Calculated density of states near the Fermi level and maximum atomic spin moment of crystals that contain cobalt

The 13 crystals that contain cobalt in the table below are compared by their density of states near the Fermi level and maximum atomic spin moment, which were computed with Elk 10.4.9 at the PBE level. These calculations start from crystal structures which had been relaxed with PBEsol beforehand.

\begin{tabular}{lrrr}
\hline
crystal & structure & DOS within 0.2 eV of the Fermi level (states/eV per atom) & max. spin moment of an atom (μB) \\
\hline
Mn2CoO3 & P-3m1 & 0.655 & 4.00 \\
MnCo2Si & Heusler & 0.300 & 2.88 \\
Fe3Co2Ni & P4/mmm & 1.027 & 2.76 \\
CoPt & CsCl type & 1.626 & 1.93 \\
CoAg & CsCl type & 1.087 & 1.69 \\
Mn2CoNi & P2/m & 1.513 & 1.59 \\
AlCo2Ru & Heusler & 0.712 & 1.50 \\
CoCu & CsCl type & 0.830 & 1.45 \\
Y2CoAg & P4/mmm & 0.725 & 0.79 \\
CoGe & CsCl type & 0.683 & 0.78 \\
AlCo & R-3m & 0.881 & 0.65 \\
TiAl2Co3 & P-3m1 & 0.531 & 0.41 \\
BeCo & CsCl type & 0.925 & 0.36 \\
\hline
\end{tabular}

In this table, the maximum atomic spin moment and the density of states near the Fermi level do not seem to be related in any clear way. The mean maximum atomic spin moment of the other crystals is 1.23 μB, while the 3 that contain manganese reach a mean of 2.82 μB.